Table of effective hole mass, band gap and mean nearest-neighbour distance for crystals that contain hafnium

For 8 crystals that contain hafnium, the effective hole mass, band gap and mean nearest-neighbour distance were calculated with PBE using CP2K 2026.2, and the results are collected in the following table. Band gaps calculated with PBE are usually smaller than measured ones.

| crystal | structure | hole mass (mₑ) | band gap (eV) | mean nearest-neighbour distance (Å) |
|---|---|---|---|---|
| HfSi2GeO8 | P222_1 | 2.060 | 3.1 | 1.8263 |
| Zr2HfTiO8 | Immm | 2.026 | 2.5 | 2.0286 |
| Hf3Si2Ge2SnO16 | Pmm2 | 1.637 | 1.5 | 1.8876 |
| HfSiGe2O8 | Pm | 1.585 | 1.5 | 1.8906 |
| CaHfO3 | cubic perovskite | 1.230 | 3.7 | 2.2127 |
| HfSnPb2O6 | P4mm | 0.694 | 2.4 | 2.1548 |
| SrHfS3 | P3m1 | 0.687 | 1.3 | 2.6475 |
| HfSO | P2_13 | 0.612 | 3.0 | 2.2403 |

In this set, HfSi2GeO8 stands at the top in effective hole mass, with 2.060 mₑ, and HfSO at the bottom, with 0.612 mₑ. In general, the effective hole mass is smaller where the mean nearest-neighbour distance is larger, with some exceptions. Not every pair follows this rule. With 2.0286 Å against 1.8876 Å, Zr2HfTiO8 has a larger mean nearest-neighbour distance than Hf3Si2Ge2SnO16, but its effective hole mass is larger: 2.026 mₑ compared with 1.637 mₑ. The crystals CaHfO3 and HfSO have nearly the same mean nearest-neighbour distance (2.2127 Å and 2.2403 Å), but clearly different values of effective hole mass (1.230 mₑ and 0.612 mₑ).